Crystals of three elements: calculated density and minimum direct gap

I ran PBEsol calculations in VASP for 7 crystals of three elements and collected their density and minimum direct gap in the table below.

```
crystal             density (g/cm³)  minimum direct gap (eV)
LaAlO3 (P2_1/m)                5.12                      4.3
Sr2SnO4 (I4/mmm)               5.73                      3.2
YNbO4 (P-42_1m)                5.24                      2.7
Al2Ga3N5 (R3m)                 5.02                      2.3
LiCoSe2 (R-3m)                 5.67                      0.6
Li3AlN2 (I4_1/amd)             2.04                      0.5
SrAg2Se2 (P-3m1)               6.45                      0.4
```

SrAg2Se2 has the highest density in the table, at 6.45 g/cm³, and Li3AlN2 the lowest density, at 2.04 g/cm³. I see no clear relation between density and minimum direct gap in this table. Sr2SnO4 and LiCoSe2 have nearly the same density (5.73 g/cm³ and 5.67 g/cm³) but clearly different minimum direct gaps (3.2 eV and 0.6 eV).